## Results for crystals of space group Pm that contain sulfur: band gap and effective electron mass

For 9 crystals of space group Pm that contain sulfur, the band gap and effective electron mass were calculated with r2SCAN using VASP. The results are tabulated below. All structures were taken from prior relaxations with rev-vdW-DF2.

| crystal | band gap (eV) | electron mass (mₑ) |
|---|---|---|
| W2Mo2Te7S | 0.763 | 0.59 |
| Mo4Te6SeS | 0.728 | 0.57 |
| HfPtSe2S2 | 0.694 | 0.51 |
| Pb4TeSe2S | 0.599 | 0.37 |
| Ge8Te3Se4S | 0.534 | 0.27 |
| Ge8TeSe5S2 | 0.798 | 0.26 |
| Sn4TeSeS2 | 0.650 | 0.26 |
| Ge3SnS4 | 1.109 | 0.25 |
| Ge4TeSe2S | 0.754 | 0.24 |

Across the table, the effective electron mass ranged from 0.24 mₑ for Ge4TeSe2S to 0.59 mₑ for W2Mo2Te7S. Across the entries, the effective electron mass and the band gap varied without a clear pattern between them.